Calculated electron affinity and minimum direct gap of films with (11-20) faces

For this exercise, 13 films with (11-20) faces were calculated with PW91 in SIESTA, and the table gives their electron affinity and minimum direct gap. The structures were not relaxed with the same method: that step was done earlier with PBEsol.

\begin{tabular}{lrrrr}
\hline
crystal & crystal structure & film & electron affinity (eV) & minimum direct gap (eV) \\
\hline
CdGeN2(11-20) & P3m1 & 6.6 Å & 4.81 & 0.28 \\
AlInP2(11-20) & R3m & 6.0 Å & 4.79 & 0.59 \\
B2PN(11-20) & R3m & 8.7 Å & 4.59 & 0.98 \\
Al2PN(11-20) & P3m1 & 5.2 Å & 3.87 & 1.65 \\
Pb5TeSeS3(11-20) & R3m & 6.4 Å & 3.81 & 0.83 \\
MgZnCd2S4(11-20) & P3m1 & 10.0 Å & 3.73 & 2.34 \\
ScZnInO4(11-20) & R3m & 8.5 Å & 3.30 & 1.99 \\
MgSe(11-20) & wurtzite & 8.4 Å & 3.25 & 3.08 \\
Mg3HgTe3S(11-20) & P3m1 & 6.7 Å & 3.18 & 2.22 \\
Mg2Zn3Se2S3(11-20) & R3m & 7.9 Å & 3.16 & 2.91 \\
Cd4HgTe5(11-20) & R3m & 4.6 Å & 3.11 & 2.12 \\
AlBN2(11-20) & R3m & 5.7 Å & 2.63 & 2.89 \\
LaYO3(11-20) & P3m1 & 3.8 Å & 0.87 & 3.60 \\
\hline
\end{tabular}

In this set, no crystal has an electron affinity above that of CdGeN2(11-20) (4.81 eV), and none has one below that of LaYO3(11-20) (0.87 eV). If we order the crystals by minimum direct gap, the electron affinity mostly falls along the list. Not every pair follows this. Although MgSe(11-20) has a larger minimum direct gap than Cd4HgTe5(11-20) (3.08 eV against 2.12 eV), its electron affinity is larger (3.25 eV against 3.11 eV).